The table reports volume per atom, bulk modulus, density of states at the Fermi level and longitudinal speed of sound for 7 crystals of space group P4/mmm. These values were not measured but calculated, with PBE in the unnamed plane-wave code.

| crystal | volume per atom (Å³) | bulk modulus (GPa) | DOS at the Fermi level (states/eV per atom) | longitudinal speed of sound (km/s) |
|---|---|---|---|---|
| FeCoNi2 | 11.10 | 197 | 0.758 | 6.2 |
| AlGaFe2 | 12.00 | 177 | 1.127 | 6.4 |
| SrCaNb2O6 | 13.21 | 176 | 0.266 | 7.3 |
| YCd4PO4 | 16.93 | 87 | 0.015 | 4.6 |
| BaSnSO2 | 18.50 | 87 | 0.142 | 5.3 |
| BaSnSeO2 | 20.00 | 76 | 0.215 | 4.7 |
| BaSnTeO2 | 22.93 | 60 | 0.353 | 4.1 |

A broad positive relation between bulk modulus and longitudinal speed of sound is seen: the crystals with a higher bulk modulus mostly show a higher longitudinal speed of sound. Counter to the trend, FeCoNi2 shows a longitudinal speed of sound of 6.2 km/s, which is lower than the 7.3 km/s found for SrCaNb2O6, even though FeCoNi2 has the higher bulk modulus (197 GPa against 176 GPa). The longitudinal speed of sound diminishes monotonically as one element is moved down its group: BaSnSO2 5.3 km/s, BaSnSeO2 4.7 km/s, BaSnTeO2 4.1 km/s. The 3 crystals that contain tin have a mean longitudinal speed of sound of 4.7 km/s, compared with 6.1 km/s for the remaining crystals.

Compared with measurements, volumes from PBE are usually slightly too large, and densities slightly too low. It should be kept in mind that such calculations do not establish whether each of these crystals can be synthesized. Some are known only as computed structures.